## Calculated lattice parameter a and band gap for crystals of space group Pmm2 that contain lead

Calculations with PBEsol in CP2K gave the lattice parameter a and band gap of the 11 crystals of space group Pmm2 that contain lead listed here.

| crystal | a (Å) | band gap (eV) |
|---|---|---|
| HfTi2Pb3O9 | 4.00 | 1.988 |
| Ti2SnPb3O9 | 3.98 | 1.603 |
| ScTaPb2O6 | 4.03 | 2.494 |
| ZnPdPb2 | 3.56 | 0.000 |
| Ge2SnPb | 4.34 | 0.000 |
| CaPbPBr | 4.13 | 0.000 |
| BaZr2PbO6 | 4.19 | 3.277 |
| ZrTi2Pb3O9 | 4.00 | 2.007 |
| BaHf2PbO6 | 4.14 | 3.534 |
| BaPbNCl | 3.89 | 0.000 |
| SnPb3TeSe2S | 4.36 | 0.000 |

The 6 crystals that contain oxygen had a mean band gap of 2.484 eV, the others one of 0.000 eV. No clear relation between band gap and lattice parameter a was seen in this table.